## Results for crystals that contain tantalum: volume per atom and density

We calculated volume per atom and density for 7 crystals that contain tantalum. The method was PET-MAD-S 1.6 and the program was UPET. The results are collected in the table below. Keep in mind that the mean atomic mass is fixed by the formula. It is not an outcome of the calculations.

```
crystal	structure	mean atomic mass (u)	volume per atom (Å³)	density (g/cm³)
TaW2	I4/mmm	182.88	16.541	18.4
Ta3NbC4	Pmm2	85.47	11.603	12.2
TaNbN	P3m1	95.95	13.531	11.8
TaWSi3Ge	Cm	86.95	14.257	10.1
TaReSi4	C2/m	79.92	13.546	9.8
LiTaNCl	P-6m2	59.34	13.178	7.5
TaNbAl6	P4/mmm	54.47	15.685	5.8
```

Knowing the volume per atom of a crystal here tells us little about its mean atomic mass. The two are not clearly related. The largest volume per atom in this set belongs to TaW2, and the smallest volume per atom belongs to Ta3NbC4. Their values are 16.541 Å³ and 11.603 Å³.